For 13 chlorine-doped crystals, the maximum gap near the Fermi level, substitution energy and change in volume per atom were calculated with PBEsol using the unnamed code, and the results are given in the table.

| crystal | crystal structure | defect | max. gap near the Fermi level (eV) | substitution energy (eV) | change in volume (%) |
|---|---|---|---|---|---|
| Na2SO4 | Fddd | Cl-doped, cell of 28 atoms | 2.897 | 3.06 | 10.3 |
| SiGeO4 | Cmmm | Cl-doped, cell of 24 atoms | 2.040 | 7.08 | 8.9 |
| GeO2 | P4_2/mnm | Cl-doped, cell of 24 atoms | 0.725 | 4.87 | 8.5 |
| Mg2ZnCdO4 | P4/mmm | Cl-doped, cell of 32 atoms | 0.219 | 3.94 | 5.8 |
| ZnSe2O5 | Pbcn | Cl-doped, cell of 32 atoms | 2.006 | 2.85 | 4.1 |
| Ba2LaRuO6 | R-3 | Cl-doped, cell of 30 atoms | 0.967 | 1.20 | 3.2 |
| ThO2 | I4/mmm | Cl-doped, −2% biaxial strain in the (001) plane, cell of 24 atoms | 3.942 | 7.09 | 2.4 |
| Gd2O3 | Ia-3 | Cl-doped, cell of 40 atoms | 2.615 | 3.68 | 2.2 |
| Mg2ZnCd2S5 | Imm2 | Cl-doped, cell of 30 atoms | 1.697 | 1.04 | 2.0 |
| ZnGa2S4 | I-4 | Cl-doped, cell of 35 atoms | 1.792 | 1.27 | 2.0 |
| Zn2GaAgSe4 | I-42m | Cl-doped, cell of 32 atoms | 0.553 | 0.79 | 1.1 |
| Mg2Pb4Se3S3 | Cm | Cl-doped, cell of 24 atoms | 0.437 | −0.06 | 0.7 |
| Sc2SeO2 | I4/mmm | Cl-doped, cell of 25 atoms | 1.832 | −0.22 | −0.2 |

The change in volume per atom is largest for Cl-doped Na2SO4 (10.3 %) and smallest for Cl-doped Sc2SeO2 (−0.2 %). In most cases, the substitution energy is higher where the change in volume per atom is larger. Counter to the trend, Cl-doped Na2SO4 shows a substitution energy of 3.06 eV, which is lower than the 7.09 eV found for Cl-doped ThO2, even though Cl-doped Na2SO4 has the larger change in volume per atom (10.3 % against 2.4 %). When the table is divided into the 4 crystals that contain selenium and the others, mean changes in volume per atom of 1.4 % and 5.0 % are found, respectively.